## Computed mean nearest-neighbour distance, band gap, work function and density of states near the Fermi level for single layers

For 11 single layers, we calculated the mean nearest-neighbour distance, band gap, work function and density of states near the Fermi level with PBE+rVV10L, using VASP, and the results are collected in the table below.

| crystal | mean nearest-neighbour distance (Å) | band gap (eV) | work function (eV) | DOS within 0.2 eV of the Fermi level (states/eV per atom) |
|---|---|---|---|---|
| TaS2 | 2.48 | 0.0 | 5.941 | 0.7 |
| VSbSe4 | 2.56 | 0.0 | 5.400 | 0.7 |
| ZrTiWS6 | 2.45 | 0.0 | 5.506 | 0.6 |
| ZrTiMoS6 | 2.45 | 0.0 | 5.701 | 0.5 |
| VSnSe4 | 2.56 | 0.0 | 5.493 | 0.5 |
| ZrTiTaS6 | 2.47 | 0.0 | 5.437 | 0.4 |
| Ta2SiS2 | 2.51 | 0.0 | 5.080 | 0.3 |
| Ta2SiSe2 | 2.57 | 0.0 | 4.774 | 0.3 |
| Ta2SiTe2 | 2.65 | 0.0 | 4.481 | 0.3 |
| NbSbSe4 | 2.63 | 0.0 | 5.252 | 0.2 |
| TaSbSe4 | 2.63 | 0.0 | 5.177 | 0.2 |

The mean nearest-neighbour distance and the work function largely run against each other, so a larger mean nearest-neighbour distance mostly comes with a smaller work function. An exception is TaS2: its mean nearest-neighbour distance is larger than that of ZrTiWS6 (2.48 Å against 2.45 Å), yet its work function is larger (5.941 eV against 5.506 eV).